The 10 crystals of three elements in this table are compared by volume per atom, density and minimum direct gap. The calculations used r2SCAN+D3(BJ)-ATM and were run in the unnamed plane-wave code.

| crystal | structure | volume per atom (Å³) | density (g/cm³) | minimum direct gap (eV) |
|---|---|---|---|---|
| HgZnTe2 | P-4m2 | 31.393 | 6.89 | 0.523 |
| TaAlO4 | C2/m | 11.694 | 6.44 | 4.992 |
| Ga3As2P | Imm2 | 21.631 | 4.99 | 1.470 |
| Sc6TeO12 | R-3 | 11.285 | 4.56 | 4.349 |
| ScVO4 | I4_1/a | 10.336 | 4.28 | 2.769 |
| V2Pd3S8 | P-3m1 | 22.442 | 3.86 | 1.526 |
| Al3AsP2 | Imm2 | 21.077 | 2.86 | 1.920 |
| H3SeC4 | P2_1/c | 12.180 | 2.22 | 2.593 |
| H3C4S | P2_1/c | 11.570 | 1.49 | 2.808 |
| H6C8O | P2_1 | 9.666 | 1.35 | 3.031 |

No crystal in the table exceeds the volume per atom of HgZnTe2, which is 31.393 Å³, and none falls below that of H6C8O, which is 9.666 Å³. There is a general tendency for the volume per atom to be smaller where the minimum direct gap is larger. TaAlO4 and ScVO4 run against this tendency. Although the minimum direct gap of TaAlO4 is larger, 4.992 eV as against 2.769 eV, its volume per atom (11.694 Å³) is larger than that of ScVO4 (10.336 Å³). Among the 4 crystals that contain oxygen, the volume per atom averages 10.745 Å³, and among the others it averages 20.049 Å³.